Density of states near the Fermi level, density and mean nearest-neighbour distance for a set of crystals of two elements

Using VASP 6.6.1 with r2SCAN+D3(BJ), we calculated the density of states near the Fermi level, density and mean nearest-neighbour distance of 7 crystals of two elements. Here are the numbers.

\begin{tabular}{lrrrr}
\hline
crystal & structure & DOS within 0.2 eV of the Fermi level (states/eV per atom) & density (g/cm³) & mean nearest-neighbour distance (Å) \\
\hline
AuSb2 & fluorite & 0.34 & 9.33 & 2.941 \\
PbI4 & P-43m & 0.74 & 5.29 & 2.799 \\
PtSe2 & CdI2 type & 0.16 & 9.32 & 2.514 \\
Ge3Sn & R3m & 0.03 & 5.47 & 2.501 \\
RuBr3 & P6\_3/mcm & 0.70 & 5.40 & 2.497 \\
In2O & Pn-3m & 0.44 & 6.49 & 2.169 \\
Ag2O3 & Pn-3m & 0.73 & 6.99 & 2.167 \\
\hline
\end{tabular}

We see no clear link between the density of states near the Fermi level and the mean nearest-neighbour distance for these crystals. The largest mean nearest-neighbour distance in the table belongs to AuSb2 (2.941 Å), and the smallest to Ag2O3 (2.167 Å).